# Calculated Debye temperature and mean nearest-neighbour distance for crystals that contain germanium

In this exercise we look at 7 crystals that contain germanium. Their Debye temperature and mean nearest-neighbour distance were calculated with r2SCAN, using GPAW, and are listed in the table.

```
crystal	structure	elastic Debye temperature (K)	mean nearest-neighbour distance (Å)
GeSn	rock salt	224.8	2.864
GeSnTe2	P4/mmm	247.5	3.084
Cd2GeSnAsP3	P1	296.9	2.433
CoGe2	fluorite	313.9	2.425
TaGe	rock salt	317.0	2.616
Be2GeSnP4	I-4	505.2	2.243
Be2SiGeAs2P2	P1	525.1	2.228
```

Looking at the mean nearest-neighbour distance column, the largest value belongs to GeSnTe2 (3.084 Å) and the smallest to Be2SiGeAs2P2 (2.228 Å). A higher Debye temperature mostly goes with a smaller mean nearest-neighbour distance in this table. Compare GeSnTe2 with GeSn. The Debye temperature of GeSnTe2 is higher (247.5 K against 224.8 K), while its mean nearest-neighbour distance is larger (3.084 Å against 2.864 Å).